I calculated the elastic constant C12 and lattice parameter a for 12 crystals of the CsCl type with PET-OMat-S, using UPET 0.3.1, and list the results below.

```
crystal,C12 (GPa),a (Å)
ZrCu,108,3.26
FePt,236,3.05
VRu,198,3.01
AlFe,142,2.88
MgSc,42,3.60
LuRu,82,3.33
TiPt,188,3.18
BePd,144,2.83
CeMg,25,3.83
AgPb,46,3.66
LaCd,41,3.94
CdAu,86,3.39
```

Where the elastic constant C12 is higher, the lattice parameter a tends to be smaller. FePt and BePd go against this: FePt has the higher elastic constant C12 of the two (236 GPa against 144 GPa), yet its lattice parameter a is larger (3.05 Å against 2.83 Å). There is a further exception in my results. For TiPt I obtain an elastic constant C12 of 188 GPa and a lattice parameter a of 3.18 Å, whereas for AlFe the values are 142 GPa and 2.88 Å. So TiPt has the higher elastic constant C12, yet its lattice parameter a is larger than that of AlFe. At the top end of elastic constant C12 is FePt with 236 GPa. At the bottom end is CeMg with 25 GPa.